# Results for crystals of two elements: density of states near the Fermi level and mean nearest-neighbour distance

This table collects calculated values of density of states near the Fermi level and mean nearest-neighbour distance for 10 crystals of two elements. The calculations used r2SCAN+D3(BJ) as implemented in GPAW 26.7.0. The mean atomic mass is not a result of the calculations. It follows directly from the formula.

| crystal | mean atomic mass (u) | DOS within 0.2 eV of the Fermi level (states/eV per atom) | mean nearest-neighbour distance (Å) |
|---|---|---|---|
| AlSb (I-4m2) | 74.4 | 0.4 | 2.81 |
| GeSn (zinc blende) | 95.7 | 0.0 | 2.64 |
| In2O (Pn-3m) | 81.9 | 0.4 | 2.16 |
| GeC (Imm2) | 42.3 | 0.0 | 1.76 |
| ZnAl (WC type) | 46.2 | 0.3 | 2.76 |
| PdSe2 (Pnnm) | 88.1 | 0.5 | 2.45 |
| BeTe (rock salt) | 68.3 | 0.3 | 2.66 |
| RuBr3 (P6_3/mcm) | 85.2 | 0.7 | 2.50 |
| CuS (zinc blende) | 47.8 | 0.8 | 2.23 |
| Ca2N (R-3m) | 31.4 | 0.3 | 2.42 |

No clear trend links the mean atomic mass to the density of states near the Fermi level here.